Calculated distance to the site's neighbours, gap between filled and empty levels and maximum atomic spin moment for chlorine-doped crystals that contain sulfur

Here are distance to the site's neighbours, gap between filled and empty levels and maximum atomic spin moment for 6 chlorine-doped crystals that contain sulfur. Every value was calculated with r2SCAN, using VASP 6.6.1.

| crystal | crystal structure | defect | mean distance to neighbours (Å) | gap between filled and empty levels (eV) | max. spin moment of an atom (μB) |
|---|---|---|---|---|---|
| VAg3Se3S | R3m | Cl-doped, cell of 32 atoms | 2.7014 | 0.0 | 1.3 |
| HfTiS4 | Pc | Cl-doped, cell of 24 atoms | 2.5911 | 0.1 | 0.7 |
| Na4SeSO8 | F222 | Cl-doped, cell of 28 atoms | 2.6847 | 1.0 | 0.2 |
| RuS2 | Pa-3 | Cl-doped, cell of 24 atoms | 2.4592 | 0.0 | 0.3 |
| Li3NbS4 | P-43m | Cl-doped, cell of 32 atoms | 2.6264 | 0.0 | 0.7 |
| FeS2 | Pnnm | Cl-doped, cell of 24 atoms | 2.3668 | 0.5 | 0.3 |

Mostly, the crystals with a larger gap between filled and empty levels show a smaller maximum atomic spin moment. Compare Cl-doped HfTiS4 with Cl-doped RuS2: Cl-doped HfTiS4 has the larger gap between filled and empty levels, 0.1 eV against 0.0 eV, while its maximum atomic spin moment of 0.7 μB is larger than the 0.3 μB of Cl-doped RuS2.